**Crystals of space group I4/mmm: degree of spin polarisation near the Fermi level and Young's modulus**

Each row holds one of 6 crystals of space group I4/mmm. The columns give the degree of spin polarisation near the Fermi level and Young's modulus, calculated with PBEsol in the unnamed plane-wave code.

| crystal | degree of spin polarisation (%) | Young's modulus (GPa) |
|---|---|---|
| FeCo4Ni4 | 67.28 | 285 |
| Fe2PdPt5 | 41.83 | 243 |
| ZrCr2N3 | 39.48 | 383 |
| Al2Ni5Pt | 34.28 | 253 |
| CsCr2P2 | 25.56 | 62 |
| NiAgRh2 | 0.31 | 203 |

ZrCr2N3 has the highest Young's modulus, with 383 GPa. CsCr2P2 has the lowest, with 62 GPa. The degree of spin polarisation near the Fermi level and the Young's modulus tend to rise together. Where the degree of spin polarisation near the Fermi level is higher, the Young's modulus is mostly higher too. FeCo4Ni4 and ZrCr2N3 form an exception. The degree of spin polarisation near the Fermi level of FeCo4Ni4 is 67.28 %, against 39.48 % for ZrCr2N3. The Young's modulus of FeCo4Ni4 is 285 GPa, which is lower than the 383 GPa of ZrCr2N3.